Calculations with PBE+D3(BJ) in VASP 6.6.1 supply the effective electron mass and effective hole mass of 13 sheets that contain antimony, and the table collects the results.

```
crystal,form,electron mass (mₑ),hole mass (mₑ)
BiSb3Te6,single layer,0.1,0.256
Bi3SbTe3Se3,2 layers,0.1,0.305
Sb2Te2S,single layer,0.1,0.326
Bi2Sb2Te4SeS,single layer,0.1,0.423
Bi3SbTe5Se,single layer,0.1,0.437
Sb4Te3Se3,single layer,0.1,0.447
ScSbTe2S,single layer,0.3,0.479
BiSbTe2S,single layer,0.1,0.516
Bi2Sb2Te3S3,single layer,0.1,0.769
Sb2Se3,2 layers,0.2,0.800
ScBiSb2Te6,single layer,0.3,0.921
BiSbS2I2,2 layers,0.3,0.973
BiSbSe2I2,single layer,0.3,1.226
```

On the whole, the effective hole mass and the effective electron mass rise together: where the effective hole mass is larger, the effective electron mass is mostly larger too, with some exceptions. Sb2Se3 and ScSbTe2S run against this tendency. Sb2Se3 has the larger effective hole mass (0.800 mₑ against 0.479 mₑ), while its effective electron mass of 0.2 mₑ is smaller than the 0.3 mₑ of ScSbTe2S. The effective hole mass ranges from 0.256 mₑ for BiSb3Te6 up to 1.226 mₑ for BiSbSe2I2, so these two crystals mark the smallest and the largest effective hole mass in the table.